**On the substitution energy, density of states near the Fermi level, change in volume per atom and distance to the site's neighbours of gallium-doped crystals**

Calculations with r2SCAN in the unnamed code yield the substitution energy, density of states near the Fermi level, change in volume per atom and distance to the site's neighbours for 14 gallium-doped crystals. These values make up the table.

| crystal | crystal structure | defect | substitution energy (eV) | DOS within 0.4 eV of the Fermi level (states/eV per atom) | change in volume (%) | mean distance to neighbours (Å) |
|---|---|---|---|---|---|---|
| GeSn2C | Cm | Ga-doped, cell of 36 atoms | -0.677 | 0.08 | -1.6 | 2.037 |
| YB6 | Pm-3m | Ga-doped, cell of 28 atoms | 3.438 | 0.12 | 6.3 | 2.003 |
| Si2GeSnC2 | I-4m2 | Ga-doped, cell of 30 atoms | 0.447 | 0.18 | -0.3 | 2.302 |
| Zn2CdSb2P4 | P-42m | Ga-doped, cell of 36 atoms | 0.176 | 0.22 | -0.4 | 2.509 |
| NbN | NiAs type | Ga-doped, cell of 48 atoms | 4.066 | 0.24 | 0.0 | 2.272 |
| Al5Mo | R-3c | Ga-doped, cell of 48 atoms | 0.363 | 0.24 | 0.0 | 2.788 |
| Co2CuS4 | spinel | Ga-doped, cell of 28 atoms | -1.021 | 0.28 | 1.7 | 2.287 |
| Zr2InC | P6_3/mmc | Ga-doped, cell of 32 atoms | 0.134 | 0.30 | -0.9 | 3.242 |
| CoNiSi2 | Pmc2_1 | Ga-doped, cell of 32 atoms | 0.701 | 0.32 | 0.6 | 2.471 |
| MnCo2Ge | Heusler | Ga-doped, cell of 32 atoms | 0.096 | 0.42 | -0.1 | 2.480 |
| VZn3 | Cu3Au type | Ga-doped, cell of 32 atoms | -0.578 | 0.45 | 0.1 | 2.682 |
| FeGe | P2_13 | Ga-doped, cell of 32 atoms | -0.447 | 0.60 | 0.3 | 2.715 |
| LaHg | P4/mmm | Ga-doped, +3% biaxial strain in the (001) plane, cell of 32 atoms | -0.142 | 1.05 | -0.4 | 3.568 |
| Nb3In | Pm-3n | Ga-doped, cell of 32 atoms | -0.727 | 1.23 | -0.9 | 2.883 |

The density of states near the Fermi level is highest for Ga-doped Nb3In (1.23 states/eV per atom). It is lowest for Ga-doped GeSn2C (0.08 states/eV per atom). The distance to the site's neighbours and the density of states near the Fermi level mostly rise together in this table. Compare Ga-doped Al5Mo with Ga-doped MnCo2Ge. The distance to the site's neighbours is 2.788 Å for Ga-doped Al5Mo and 2.480 Å for Ga-doped MnCo2Ge. The density of states near the Fermi level, however, is 0.24 states/eV per atom for Ga-doped Al5Mo and 0.42 states/eV per atom for Ga-doped MnCo2Ge, so it is lower for Ga-doped Al5Mo. Only neutral defects are treated. The pure elements serve as the source and sink for the atoms exchanged.